Calculated minimum direct gaps for crystals that contain tungsten

For 10 crystals that contain tungsten, the table gives the minimum direct gaps as calculated with LDA. The calculations were run in GPAW. The crystal structures were relaxed beforehand with a different method, PBEsol. The mean atomic mass needs no calculation of this kind, since it follows from the formula of each crystal.

```
crystal   structure  minimum direct gap (eV)  mean atomic mass (u)
Al6WO12         R-3                     3.16                 28.30
WMoO6        P42_12                     0.42                 46.97
Sr2CaWO6      Fm-3m                     2.79                 49.52
ZrWO5          I4mm                     1.30                 50.72
ZnCdW2O8         P2                     2.88                 56.12
WO3         P-42_1m                     0.90                 57.96
WMoS6          P2_1                     1.12                 59.02
La2WO6         Ccce                     3.07                 61.96
WMoPb2O8        I-4                     2.77                 68.52
WBi2O6         Aea2                     1.72                 77.53
```

Comparing the mean atomic mass with the minimum direct gap, there is no clear relation between them for this set of crystals.